Listed below are 8 films with (11-20) faces that contain phosphorus with their band gap and surface energy. These are calculated values, obtained with PBEsol in the unnamed code.

```
crystal           crystal structure    film  band gap (eV)  surface energy (J/m²)
Al2InAsP2(11-20)               P3m1   6.0 Å            0.5                  0.842
In5As3P2(11-20)                 R3m   4.2 Å            1.6                  0.488
Sr2Au2AsP(11-20)              P-6m2   6.6 Å            0.0                  0.920
In3AsPN(11-20)                 P3m1   6.0 Å            0.5                  0.561
MoP(11-20)                  WC type   8.0 Å            0.0                  2.766
Cs4CdAsP(11-20)                 R3m   9.3 Å            0.4                  0.232
Ta2BP(11-20)                   R-3m   5.0 Å            0.0                  2.734
AlInP2(11-20)                  P3m1  18.0 Å            1.2                  0.697
```

The highest surface energy belongs to MoP(11-20) (2.766 J/m²), and the lowest surface energy to Cs4CdAsP(11-20) (0.232 J/m²). Crystals with a larger band gap tend, on the whole, to have a lower surface energy. An exception can be seen in AlInP2(11-20), whose band gap (1.2 eV) is larger than that of Cs4CdAsP(11-20) (0.4 eV), while its surface energy (0.697 J/m²) is higher than that of Cs4CdAsP(11-20) (0.232 J/m²). Taking separately the 5 crystals that contain arsenic, I find a mean surface energy of 0.609 J/m², compared with 2.066 J/m² for the other crystals.